### Crystals of space group Cm that contain selenium compared by density, lattice parameter b and lattice parameter a

This table gives the density, lattice parameter b and lattice parameter a of 6 crystals of space group Cm that contain selenium. The figures were calculated, using vdW-DF3-opt2 within Quantum ESPRESSO 7.5.

```
crystal         density (g/cm³)  b (Å)  a (Å)
Li2GeSe3                   3.79  12.36  7.015
Zn3Al3SbAs2Se3             4.52  12.27  7.084
Zn3Al3Sb2AsSe3             4.58  12.48  7.201
In2TeSe                    5.51  12.57  7.266
Cu2GeSe3                   5.51  11.90  6.904
Au2GeSe3                   7.90  12.41  6.996
```

The largest lattice parameter a in the table belongs to In2TeSe, at 7.266 Å, and the smallest to Cu2GeSe3, at 6.904 Å. As a general trend, a crystal with a larger lattice parameter a tends to have a larger lattice parameter b too. One case running against this is Zn3Al3SbAs2Se3, whose lattice parameter a (7.084 Å) exceeds that of Au2GeSe3 (6.996 Å) while its lattice parameter b (12.27 Å) is smaller than that of Au2GeSe3 (12.41 Å). The 3 crystals that contain germanium have a mean lattice parameter a of 6.972 Å, the others a mean of 7.184 Å.